## Calculated minimum direct gaps of crystals that contain selenium

With VASP, the minimum direct gaps were computed at the LAK level for 10 crystals that contain selenium, which are collected in the following table. The crystal structures used here had been relaxed beforehand with r2SCAN+rVV10. No calculation is required for the mean atomic mass, which is fixed by the formula.

| crystal | structure | mean atomic mass (u) | minimum direct gap (eV) |
|---|---|---|---|
| Se2C | Pna2_1 | 56.65 | 2.5 |
| Ge2Sn2Se3S | Pm | 81.46 | 1.3 |
| W2TeSe3 | P3m1 | 122.03 | 1.1 |
| Se2C | Cmce | 56.65 | 2.3 |
| WMo3Se8 | Imm2 | 91.95 | 1.4 |
| Sn3Sb6Te11Se | Cm | 122.35 | 0.4 |
| SnSeS | P6_3mc | 76.58 | 1.6 |
| PtSeS | P6_3mc | 102.04 | 1.2 |
| Se2C | Pnma | 56.65 | 2.4 |
| Se2C | Pa-3 | 56.65 | 2.7 |

The minimum direct gap and the mean atomic mass largely run in opposite directions: the higher the mean atomic mass, the smaller the minimum direct gap in most cases. One deviation is found for WMo3Se8 and Ge2Sn2Se3S. The mean atomic mass is 91.95 u for WMo3Se8 and 81.46 u for Ge2Sn2Se3S, while the minimum direct gap is 1.4 eV and 1.3 eV, so the minimum direct gap of WMo3Se8 is larger despite its higher mean atomic mass. Of all entries, Se2C (Pa-3) has the largest minimum direct gap, at 2.7 eV, and Sn3Sb6Te11Se the smallest, at 0.4 eV. When the table is divided into the 4 crystals that contain carbon and the rest, mean values of the minimum direct gap of 2.5 eV and 1.2 eV are found.